# Density and mean nearest-neighbour distance across crystals of space group P3m1

We calculate the density and mean nearest-neighbour distance of 6 crystals of space group P3m1 with PET-OMAD-S, using UPET, and collect the results in the table below. Unlike the other columns, the mean atomic mass comes directly from the formula rather than from the calculations. Whether each of these crystals can actually be made lies outside what these calculations show, and some exist only on paper.

<table>
<tr><th>crystal</th><th>density (g/cm³)</th><th>mean nearest-neighbour distance (Å)</th><th>mean atomic mass (u)</th></tr>
<tr><td>Zn4SeS3</td><td>4.5</td><td>2.33</td><td>54.6</td></tr>
<tr><td>Al3NiAg</td><td>5.3</td><td>2.45</td><td>49.5</td></tr>
<tr><td>MgCdAsCl</td><td>3.7</td><td>2.54</td><td>61.8</td></tr>
<tr><td>Zn5CdO6</td><td>6.0</td><td>1.98</td><td>44.6</td></tr>
<tr><td>MgZn2CdO4</td><td>5.4</td><td>1.99</td><td>41.4</td></tr>
<tr><td>In8Sb3As4N</td><td>5.8</td><td>2.60</td><td>99.8</td></tr>
</table>

The mean nearest-neighbour distance mostly increases along with the mean atomic mass: a higher mean atomic mass usually comes with a larger mean nearest-neighbour distance. The tendency does not hold for Zn4SeS3 and Al3NiAg. With a mean atomic mass of 54.6 u, Zn4SeS3 exceeds Al3NiAg (49.5 u) in this respect, but its mean nearest-neighbour distance of 2.33 Å is smaller than that of Al3NiAg, which is 2.45 Å. In8Sb3As4N has the largest mean nearest-neighbour distance in the table (2.60 Å), and Zn5CdO6 has the smallest mean nearest-neighbour distance (1.98 Å).